# Computed electron affinity, ionisation energy and band gap for single layers

The table lists 12 single layers with their electron affinity, ionisation energy and band gap. All values come from PBE+D3(BJ) calculations run in VASP. The geometries were fixed in advance. They had been relaxed with PBE.

| crystal | electron affinity (eV) | ionisation energy (eV) | band gap (eV) |
|---|---|---|---|
| BaSn2PbF8 | 1.649 | 6.0 | 4.37 |
| Al2SeS | 3.947 | 6.0 | 2.02 |
| GeSn2Se6 | 5.467 | 5.9 | 0.40 |
| Bi2S3 | 4.485 | 5.9 | 1.38 |
| GaIn3Te2SeS | 4.404 | 5.7 | 1.26 |
| InAgI2 | 3.464 | 5.6 | 2.10 |
| Sb2S3 | 4.281 | 5.5 | 1.21 |
| SiAs | 3.702 | 5.4 | 1.71 |
| Bi2Se2O | 4.271 | 5.3 | 1.03 |
| Bi2S2O | 4.159 | 5.2 | 1.01 |
| CuAgI2 | 3.404 | 5.1 | 1.72 |
| Bi2Te2O | 4.522 | 5.0 | 0.52 |

The electron affinity and the band gap tend to go opposite ways. A larger electron affinity usually comes with a smaller band gap. There can be exceptions. Compare Bi2S3 with Bi2S2O. The electron affinity is 4.485 eV for Bi2S3 and 4.159 eV for Bi2S2O. The band gap is 1.38 eV for Bi2S3 and 1.01 eV for Bi2S2O. So here the trend breaks, since the band gap of Bi2S3 is larger. Likewise for GaIn3Te2SeS compared with Bi2Se2O. The larger electron affinity belongs to GaIn3Te2SeS, with 4.404 eV against 4.271 eV. Its band gap should then follow the tendency. Instead it is larger, with 1.26 eV against 1.03 eV for Bi2Se2O. Look at the 3 crystals that contain oxygen. On average their band gap is 0.85 eV. For the rest it is 1.80 eV.